# Computed density and formation energy of crystals that contain arsenic

Tabulated are calculated density and formation energy (SevenNet-0, SevenNet 0.13.0) for 8 crystals that contain arsenic.

| crystal | density (g/cm³) | formation energy (eV/atom) |
|---|---|---|
| Zn3SbAs (Pm-3m) | 5.68 | 0.276 |
| In5Sb3As2 (I-4m2) | 5.37 | -0.152 |
| MoAs (I4_1md) | 8.64 | -0.158 |
| Ga3SbAs2 (I-4m2) | 5.19 | -0.263 |
| Al3Ga2BAs6 (P31m) | 4.32 | -0.298 |
| Ga4AsP3 (Cm) | 4.31 | -0.409 |
| Al3GaAsP3 (Cm) | 3.07 | -0.557 |
| NbAsO4 (Pnna) | 4.49 | -1.968 |

The density is highest for MoAs, at 8.64 g/cm³, and lowest for Al3GaAsP3, at 3.07 g/cm³. Crystals with a higher density mostly have a higher formation energy as well. NbAsO4 and Ga4AsP3 run against this trend. The density of NbAsO4 is higher (4.49 g/cm³ against 4.31 g/cm³), but its formation energy is lower (-1.968 eV/atom against -0.409 eV/atom). A mean density of 4.22 g/cm³ holds for the 4 crystals that contain gallium, compared with 6.04 g/cm³ for the others.